### Calculated values of distance to the site's neighbours and change in volume per atom for germanium-doped crystals

All values in the table below are results of calculations with PBEsol in the unnamed code. They give the distance to the site's neighbours and change in volume per atom of 13 germanium-doped crystals.

| crystal | crystal structure | defect | mean distance to neighbours (Å) | change in volume (%) |
|---|---|---|---|---|
| Mg3BN3 | P6_3/mmc | Ge-doped, cell of 56 atoms | 1.7718 | 1.504 |
| GaBiTeO6 | P312 | Ge-doped, cell of 54 atoms | 1.9129 | 0.663 |
| ZnTe | zinc blende | Ge-doped, cell of 32 atoms | 2.4263 | -1.360 |
| GaAs | Pa-3 | Ge-doped, cell of 32 atoms | 2.4616 | -0.273 |
| In6As5P | P3m1 | Ge-doped, cell of 48 atoms | 2.4879 | -0.388 |
| TiO2 | I4_1/amd | Ge-doped, cell of 30 atoms | 2.5169 | 5.037 |
| AlB5Sb6 | P3m1 | Ge-doped, cell of 48 atoms | 2.5534 | 2.157 |
| NbAlCo2 | Heusler | Ge-doped, cell of 32 atoms | 2.5535 | 0.032 |
| CdTe | wurtzite | Ge-doped, cell of 36 atoms | 2.6128 | -1.267 |
| WSi2 | P6_222 | Ge-doped, cell of 27 atoms | 2.6411 | 0.662 |
| Ga4CdBi4S | Cm | Ge-doped, cell of 30 atoms | 2.7738 | 0.786 |
| Bi | R-3m | Ge-doped, cell of 32 atoms | 3.0966 | -1.750 |
| Sr3SiO | Imma | Ge-doped, cell of 40 atoms | 3.5434 | 0.096 |

Within this table, the change in volume per atom and the distance to the site's neighbours show no clear relation. With respect to the distance to the site's neighbours, the extremes are Ge-doped Sr3SiO at 3.5434 Å and Ge-doped Mg3BN3 at 1.7718 Å.